The values below are calculated with SevenNet-l3i5 in SevenNet and cover the change in volume per atom, substitution energy and distance to the site's neighbours of 10 point defects in crystals that contain aluminium.

| crystal | crystal structure | defect | change in volume (%) | substitution energy (eV) | mean distance to neighbours (Å) |
|---|---|---|---|---|---|
| Al4CuRh | I422 | Zn-doped, cell of 24 atoms | 0.081 | 0.345 | 2.963 |
| AlNi | R-3m | Co-doped, cell of 32 atoms | 0.006 | 0.297 | 2.611 |
| AlAgO2 | P6_3/mmc | F-doped, cell of 32 atoms | 1.185 | −0.458 | 2.119 |
| AlInO2 | P6_3/mmc | Pb-doped, cell of 32 atoms | 1.456 | 0.621 | 2.396 |
| AlNiAg | I4mm | Co-doped, cell of 27 atoms | −0.035 | 0.445 | 2.408 |
| AlInO3 | P6_3/mmc | F-doped, cell of 30 atoms | 1.188 | 0.260 | 2.037 |
| Al2Ga3Sb5 | R3m | Pb-doped, cell of 30 atoms | 2.420 | 0.583 | 2.956 |
| VAl3 | I4/mmm | Si-doped, cell of 36 atoms | −0.653 | −0.119 | 2.730 |
| Cr4AlCuS8 | F-43m | Mn-doped, cell of 28 atoms | 0.430 | 0.577 | 2.454 |
| AlGa2As3 | I-4m2 | Ni-doped, cell of 30 atoms | −1.736 | 1.281 | 2.333 |

Of all crystals listed, Zn-doped Al4CuRh shows the largest distance to the site's neighbours, at 2.963 Å, while F-doped AlInO3 shows the smallest, at 2.037 Å. No consistent trend links the distance to the site's neighbours to the change in volume per atom among the crystals listed. The mean distance to the site's neighbours is 2.184 Å among the 3 crystals that contain oxygen and 2.636 Å among the others. Zn-doped Al4CuRh and Pb-doped Al2Ga3Sb5 have nearly the same distance to the site's neighbours (2.963 Å and 2.956 Å), but their change in volume per atom differs clearly (0.081 % against 2.420 %).